With PBEsol in VASP, the maximum shift of a host atom, defect formation energy and gap between filled and empty levels were calculated for 8 point defects in crystals that contain tantalum. The results are listed in the table.

```
crystal    crystal structure                                               defect  max. shift of a host atom (Å)  defect formation energy (eV)  gap between filled and empty levels (eV)
TaNbP4                    Cm                  Ta-on-Nb antisite, cell of 36 atoms                          0.004                         0.075                                      0.00
TaNb3P4                   Cm            P vacancy (site 1 of 4), cell of 23 atoms                          0.043                         4.535                                      0.00
Ta2O5                   Cmmm                     K interstitial, cell of 29 atoms                          0.055                        -1.310                                      0.00
Li3TaO4                I-43m  O vacancy (next to 3 Li and 3 Ta), cell of 31 atoms                          0.077                         5.970                                      1.59
Sc2TaNbO8                 P2            O vacancy (site 4 of 4), cell of 23 atoms                          0.080                         6.739                                      0.64
Ba4Ta2O9              P6_3/m           Ba vacancy (site 2 of 3), cell of 29 atoms                          0.296                         8.302                                      0.00
YTaSi2O8                 I-4           Si vacancy (site 1 of 2), cell of 23 atoms                          0.307                        13.841                                      0.04
Ta3VO10                  P-4           Ta vacancy (4-fold site), cell of 27 atoms                          0.994                        17.297                                      0.15
```

In most cases, a higher defect formation energy goes with a larger maximum shift of a host atom. Exceptions may occur. Against this tendency, the maximum shift of a host atom of the Ta-on-Nb antisite in TaNbP4 (0.004 Å) is smaller than that of the K interstitial in Ta2O5 (0.055 Å), although the Ta-on-Nb antisite in TaNbP4 has a higher defect formation energy (0.075 eV against -1.310 eV).

If only the 3 crystals that contain niobium are taken, the mean maximum shift of a host atom is 0.042 Å. For the others, the mean is 0.346 Å. The maximum shift of a host atom ranges from 0.004 Å for the Ta-on-Nb antisite in TaNbP4 to 0.994 Å for the Ta vacancy in Ta3VO10. The defect energies are for neutral defects, with atoms exchanged with the pure elements.